# Films with (001) faces: calculated surface energy and mean nearest-neighbour distance

The table below lists the surface energy and mean nearest-neighbour distance of 11 films with (001) faces, calculated with PET-OMat-S in UPET.

```
crystal	crystal structure	film	surface energy (J/m²)	mean nearest-neighbour distance (Å)
Ti2N(001)	I4_1/amd	4.4 Å	1.705	2.093
YS(001)	rock salt	10.9 Å	0.480	2.705
Al3Ag(001)	C2/m	9.6 Å	0.789	2.764
Ti2VC3(001)	Immm	13.5 Å	3.194	2.083
Fe(001)	bcc	15.6 Å	2.666	2.454
SnC(001)	rock salt	4.7 Å	0.638	2.297
TiSi2(001)	Fddd	6.3 Å	1.719	2.526
Co(001)	fcc	3.5 Å	2.588	2.390
ThPd(001)	Pnma	14.5 Å	1.268	2.922
TiN(001)	rock salt	10.5 Å	1.128	2.081
Mo(001)	bcc	9.4 Å	3.141	2.638
```

Mean nearest-neighbour distance and surface energy do not appear to be related in any clear way here. The largest mean nearest-neighbour distance in the table belongs to ThPd(001) (2.922 Å), the smallest to TiN(001) (2.081 Å).